**Exercise: lattice parameter a and formation energy for a set of crystals of space group P31m that contain tellurium**

For this exercise, the lattice parameter a and formation energy of 11 crystals of space group P31m that contain tellurium were calculated with PET-OMAD-S, using UPET 0.3.1, and collected in the table below. The column for mean atomic mass did not come from the calculations. It was worked out from the formula.

```
crystal        mean atomic mass (u)  a (Å)  formation energy (eV/atom)
Cd3Hg3Te2SeS3                114.11   7.48                      -0.305
Be5CdTe6                      76.92   7.02                      -0.331
LiAl3Ag2Te6                   89.10   6.98                      -0.332
ZnCd5Te6                     116.09   7.85                      -0.380
Zn5CdTe6                     100.41   7.50                      -0.394
Li2Al3AgTe6                   80.69   6.97                      -0.460
Cd6Te2SeS3                    92.07   7.44                      -0.503
MgZn5Te3S3                    69.18   7.04                      -0.591
Zn6Te2SeS3                    68.55   6.89                      -0.603
Zn6TeS5                       56.68   6.69                      -0.731
Mg5CdTe6                      83.29   7.90                      -0.751
```

When the crystals were compared by lattice parameter a and by mean atomic mass, a larger lattice parameter a was mostly matched by a higher mean atomic mass. Comparing Mg5CdTe6 with Cd3Hg3Te2SeS3 gave a counterexample. The lattice parameter a of Mg5CdTe6, 7.90 Å, was larger than that of Cd3Hg3Te2SeS3, 7.48 Å, whereas its mean atomic mass, 83.29 u, was lower than the 114.11 u found for Cd3Hg3Te2SeS3. The largest lattice parameter a in the table belonged to Mg5CdTe6, at 7.90 Å, while Zn6TeS5 had the smallest lattice parameter a, at 6.69 Å.